Using VASP 6.6.1 with r2SCAN, we obtained the formation energy, density and mean nearest-neighbour distance of 8 crystals that contain germanium, listed below.

```
crystal        structure  formation energy (eV/atom)  density (g/cm³)  mean nearest-neighbour distance (Å)
LiInGe      half-Heusler                     -0.3260              5.1                               2.7374
Si7Ge9              P3m1                      0.0193              4.1                               2.3936
MgGeN2             I-42d                     -0.7553              4.4                               1.9232
Pt6SiGe2             P-6                     -0.4534             16.3                               2.4660
Si3GeN4O2             P1                     -1.5779              3.3                               1.6774
Pt4Si3Ge              Pm                     -0.6338             12.6                               2.4267
Ta2W2Si7Ge          Imm2                     -0.2843              9.8                               2.6443
Si4Ge3C            P-43m                      0.2055              3.9                               2.1514
```

Among these crystals, LiInGe has the largest mean nearest-neighbour distance (2.7374 Å) and Si3GeN4O2 the smallest (1.6774 Å). As a general tendency, the mean nearest-neighbour distance is larger in crystals whose density is higher. Pt6SiGe2 and LiInGe go against this trend: Pt6SiGe2 has the higher density of the two (16.3 g/cm³ against 5.1 g/cm³), yet its mean nearest-neighbour distance is smaller (2.4660 Å against 2.7374 Å).